Crystals that contain indium: Fermi velocities

The table lists the Fermi velocities of 13 crystals that contain indium, calculated with OFR2 in VASP. The mean atomic mass is derived from the formula of each crystal and is not a calculated quantity.

<table>
<tr><th>crystal</th><th>structure</th><th>mean Fermi velocity (×10⁵ m/s)</th><th>mean atomic mass (u)</th></tr>
<tr><td>Mg2InN</td><td>R-3m</td><td>5.4</td><td>44.4</td></tr>
<tr><td>InN</td><td>WC type</td><td>3.8</td><td>64.4</td></tr>
<tr><td>MnInCo2</td><td>Heusler</td><td>2.2</td><td>71.9</td></tr>
<tr><td>V2In</td><td>I4/mmm</td><td>3.6</td><td>72.2</td></tr>
<tr><td>LiInSn</td><td>half-Heusler</td><td>10.9</td><td>80.2</td></tr>
<tr><td>Zr2TiIn</td><td>P4/mmm</td><td>2.9</td><td>86.3</td></tr>
<tr><td>InCd2N</td><td>R-3m</td><td>5.1</td><td>88.4</td></tr>
<tr><td>InNiSn</td><td>half-Heusler</td><td>9.5</td><td>97.4</td></tr>
<tr><td>InCuSn</td><td>half-Heusler</td><td>11.3</td><td>99.0</td></tr>
<tr><td>InSb</td><td>C2/m</td><td>11.3</td><td>118.3</td></tr>
<tr><td>InAuPd2</td><td>P4/mmm</td><td>6.2</td><td>131.2</td></tr>
<tr><td>InAg2Au</td><td>P4/mmm</td><td>12.3</td><td>131.9</td></tr>
<tr><td>InAuSn</td><td>half-Heusler</td><td>10.7</td><td>143.5</td></tr>
</table>

The Fermi velocity is mostly higher where the mean atomic mass is higher, though not in every case. The tendency does not hold for Zr2TiIn and Mg2InN. Although Zr2TiIn has the higher mean atomic mass, 86.3 u compared with 44.4 u, its Fermi velocity of 2.9 ×10⁵ m/s is lower than the 5.4 ×10⁵ m/s of Mg2InN.